## A look at density of states near the Fermi level and formation energy in crystals of four elements

Here are 15 crystals of four elements, with their density of states near the Fermi level and formation energy as calculated with PBE using CP2K.

| crystal | DOS within 0.2 eV of the Fermi level (states/eV per atom) | formation energy (eV/atom) |
|---|---|---|
| CuPtIrRu (P4mm) | 0.731 | -0.03 |
| Ni4CuAgSn2 (R-3m) | 0.581 | 0.00 |
| Zr4ZnGeC2 (P-6m2) | 0.565 | -0.72 |
| ZrCoNiSi2 (I-4m2) | 0.538 | -0.78 |
| RbRu2BiO6 (P4/mmm) | 0.495 | -0.97 |
| ZrHf2Nb2N5 (Immm) | 0.461 | -1.50 |
| ZrTa2CN2 (Pm) | 0.450 | -1.00 |
| CoPdSiGe (P2_1) | 0.438 | -0.23 |
| HfNbCN (P4/mmm) | 0.362 | -1.21 |
| TiNbAlC (P-6m2) | 0.351 | -0.70 |
| CoPdSiGe (Pm) | 0.339 | -0.38 |
| TiTaSi2Ge2 (F222) | 0.303 | -0.37 |
| AlIn2AsN2 (P3m1) | 0.250 | -0.07 |
| Hf3CrC2N2 (P4mm) | 0.225 | -1.18 |
| SnGeSiC (R3m) | 0.028 | 0.39 |

Whatever connection there may be between density of states near the Fermi level and formation energy, it does not show up in these numbers. Among the 3 crystals that contain hafnium, the mean formation energy is -1.30 eV/atom. For all the others it is -0.40 eV/atom.